**Table of Fermi velocity and density of states near the Fermi level for crystals that contain platinum**

For 9 crystals that contain platinum the calculated Fermi velocity and density of states near the Fermi level are given below. The calculations used r2SCAN and were run in VASP. The crystal structures had been relaxed with PBEsol before these calculations. The mean atomic mass column comes from the formulas, not from the calculations.

```
crystal      structure  mean Fermi velocity (×10⁵ m/s)  DOS within 0.2 eV of the Fermi level (states/eV per atom)  mean atomic mass (u)
Ni2Pt             Immm                            3.22                                                      1.136                104.16
Cu2Pt             Immm                            6.95                                                      0.379                107.39
PdPtSi    half-Heusler                            8.18                                                      0.517                109.86
NiPdPtRu          Pmmm                            3.25                                                      1.397                115.32
CoNiPt2           Pmmm                            3.59                                                      0.942                126.95
CoPt              R-3m                            4.46                                                      0.864                127.01
CuPt         NiAs type                            8.14                                                      0.376                129.31
PtRu2        CdI2 type                            5.48                                                      0.978                132.41
CuAgPt2        Heusler                            3.15                                                      0.908                140.39
```

- NiPdPtRu has the highest density of states near the Fermi level here, at 1.397 states/eV per atom, and CuPt the lowest, at 0.376 states/eV per atom.
- Broadly, a higher density of states near the Fermi level comes with a lower Fermi velocity in this table, although the pattern is not strict.
- Compare NiPdPtRu and CuAgPt2: density of states near the Fermi level 1.397 states/eV per atom and 0.908 states/eV per atom, Fermi velocity 3.25 ×10⁵ m/s and 3.15 ×10⁵ m/s. Here the crystal with the higher density of states near the Fermi level has the higher Fermi velocity, against the trend.
- The 3 crystals that contain nickel have a mean density of states near the Fermi level of 1.158 states/eV per atom, the others one of 0.670 states/eV per atom.